Table of Fermi velocity and density of states near the Fermi level for crystals of two elements

Using PBEsol+SOC as implemented in VASP, the Fermi velocity and density of states near the Fermi level of 9 crystals of two elements were calculated. The results are shown below. Before these calculations, the structures were relaxed with PBEsol.

\begin{tabular}{lrr}
\hline
crystal & mean Fermi velocity (×10⁵ m/s) & DOS within 0.2 eV of the Fermi level (states/eV per atom) \\
\hline
Al2Pt (antifluorite) & 9.42 & 0.4 \\
SiGe (NiAs type) & 11.16 & 0.4 \\
Ta2W (Fmmm) & 5.49 & 0.9 \\
InAu (P4/mmm) & 10.84 & 0.4 \\
NbW3 (Cmmm) & 7.19 & 0.4 \\
AgAu (P4/mmm) & 11.54 & 0.3 \\
PtRu3 (Imm2) & 3.79 & 1.1 \\
PtIr3 (Imm2) & 3.24 & 1.4 \\
Si2Sn (antifluorite) & 10.95 & 0.6 \\
\hline
\end{tabular}

The density of states near the Fermi level ranges from 0.3 states/eV per atom for AgAu to 1.4 states/eV per atom for PtIr3. In general, the density of states near the Fermi level tends to be lower where the Fermi velocity is higher, though not in every case. For Si2Sn (Fermi velocity 10.95 ×10⁵ m/s, density of states near the Fermi level 0.6 states/eV per atom) and NbW3 (Fermi velocity 7.19 ×10⁵ m/s, density of states near the Fermi level 0.4 states/eV per atom), the tendency fails: the higher Fermi velocity belongs to Si2Sn, yet its density of states near the Fermi level is higher. Averaged over the 3 crystals that contain platinum, the density of states near the Fermi level is 1.0 states/eV per atom, compared with 0.5 states/eV per atom for the rest.